Calculated elastic constant C44 and bulk modulus of crystals of space group R3m

Here we collect the elastic constant C44 and bulk modulus of 12 crystals of space group R3m. The values come from calculations with PET-OMat-S, run in UPET.

```
crystal       C44 (GPa)  bulk modulus (GPa)
Mn2CoAuSb2           39               95.50
Co3Si2SeS            88              136.52
Y2Ni2BiSb            60               83.03
Mg4ZnCd3Te8          11               34.76
Ni2PtRu2Si10         34              147.81
HfTi3C3N            175              247.82
Zn2AuPdGe2            8               88.57
SiSn2Pb              18               37.21
Al3Ga2As4P           36               66.67
Si2Ge3Sn2C           32               59.63
Al3Ga4As7            35               62.53
TiNi2Cu              40              149.93
```

There is a trend between the bulk modulus and the elastic constant C44. Crystals with a higher bulk modulus mostly show a higher elastic constant C44. Ni2PtRu2Si10 and Y2Ni2BiSb break the pattern. The bulk modulus is 147.81 GPa for Ni2PtRu2Si10 and 83.03 GPa for Y2Ni2BiSb. The elastic constant C44 is 34 GPa for Ni2PtRu2Si10 and 60 GPa for Y2Ni2BiSb, so that of Ni2PtRu2Si10 is lower.